**Density of states near the Fermi level and work function calculated for films that contain copper**

SIESTA calculations at the revPBE level were carried out for 8 films that contain copper, and the resulting density of states near the Fermi level and work function are tabulated below. The crystal structures were relaxed beforehand with PBE.

| crystal | crystal structure | film | DOS within 0.2 eV of the Fermi level (states/eV per atom) | work function (eV) |
|---|---|---|---|---|
| ZnCu4(110) | I4/m | 12.3 Å | 0.308 | 3.81 |
| CuAuSn8(100) | C222 | 10.0 Å | 0.459 | 3.99 |
| Al3CuIr(11-20) | P3m1 | 4.2 Å | 0.614 | 4.34 |
| CuSe2(100) | Pnnm | 7.6 Å | 0.634 | 4.73 |
| Al4CuRu(11-20) | R-3m | 6.2 Å | 0.646 | 4.06 |
| Cu5W(10-10) | P6_322 | 7.8 Å | 0.839 | 3.83 |
| Hf4CuAu(100) | C2/m | 22.9 Å | 0.993 | 3.21 |
| Ni3Cu(10-10) | – | 9 Å, Cu at the surface | 1.607 | 4.72 |

The density of states near the Fermi level ranges from 0.308 states/eV per atom for ZnCu4(110) to 1.607 states/eV per atom for Ni3Cu(10-10). No clear relation between the work function and the density of states near the Fermi level is apparent in this table. A close match in the work function is found between ZnCu4(110) and Cu5W(10-10) (3.81 eV and 3.83 eV). Their densities of states near the Fermi level, 0.308 states/eV per atom and 0.839 states/eV per atom, are clearly apart.